### Computed density and density of states near the Fermi level for crystals of space group Cmmm

Listed here are the density and density of states near the Fermi level of 13 crystals of space group Cmmm. Each value was computed with r2SCAN+D3(BJ) in the unnamed code.

| crystal | density (g/cm³) | DOS within 0.2 eV of the Fermi level (states/eV per atom) |
|---|---|---|
| Sr2Cu3O5 | 5.7 | 0.31 |
| Ga2CdAs2 | 6.6 | 0.36 |
| Ga2CdSb2 | 6.9 | 0.45 |
| WSiO4 | 8.2 | 0.17 |
| Ga2CdBi2 | 8.5 | 0.46 |
| Ga2CdPb2 | 8.8 | 0.45 |
| Pd2Ru3Si3Ge2 | 9.3 | 0.28 |
| NbMo | 9.6 | 0.59 |
| Nb2CuRu | 9.6 | 0.76 |
| CuRuMo2 | 10.7 | 0.64 |
| TaNb | 12.8 | 1.33 |
| NbW | 13.9 | 0.63 |
| Ta2CuRu | 14.5 | 0.63 |

TaNb has the highest density of states near the Fermi level in the table, 1.33 states/eV per atom. WSiO4 has the lowest density of states near the Fermi level, 0.17 states/eV per atom. Where the density of states near the Fermi level is higher, the density is mostly higher as well. Ga2CdSb2 and Pd2Ru3Si3Ge2 go against this. The density of states near the Fermi level of Ga2CdSb2 is higher, 0.45 states/eV per atom against 0.28 states/eV per atom. Yet its density is lower, 6.9 g/cm³ against 9.3 g/cm³. Going down the group in Ga2CdAs2 0.36 states/eV per atom, Ga2CdSb2 0.45 states/eV per atom, Ga2CdBi2 0.46 states/eV per atom, the density of states near the Fermi level rises at each step. Compare CuRuMo2 and Ta2CuRu. Their density of states near the Fermi level is almost equal (0.64 states/eV per atom and 0.63 states/eV per atom), but their density is not (10.7 g/cm³ and 14.5 g/cm³).